Calculated outward shift of the neighbours and maximum shift of a host atom for 6 point defects in crystals that contain titanium are tabulated here. Method: r2SCAN+D3(BJ)-ATM, program: unnamed code.

| crystal | crystal structure | defect | mean outward shift of neighbours (Å) | max. shift of a host atom (Å) |
|---|---|---|---|---|
| Zr3TiTe7Se | P3m1 | Se-on-Te antisite (site 7 of 7), cell of 36 atoms | -0.12 | 0.12 |
| Zr3Ti3SiGe2 | P-62m | Ti vacancy, cell of 26 atoms | -0.02 | 0.17 |
| Ti3VSi2C2 | P3m1 | C vacancy (next to 3 Ti and 3 V), cell of 31 atoms | 0.04 | 0.07 |
| TiReSi | P-62m | Re-on-Si antisite (6-fold site), cell of 27 atoms | 0.08 | 0.10 |
| ZrTiS4 | P-3m1 | Zr-on-Ti antisite, cell of 24 atoms | 0.09 | 0.09 |
| ZrHf2TiO8 | P-42m | Hf vacancy, cell of 47 atoms | 0.22 | 0.35 |

No clear link between the maximum shift of a host atom and the outward shift of the neighbours is visible here. Of all entries, the Hf vacancy in ZrHf2TiO8 has the largest maximum shift of a host atom at 0.35 Å, while the C vacancy in Ti3VSi2C2 has the smallest at 0.07 Å.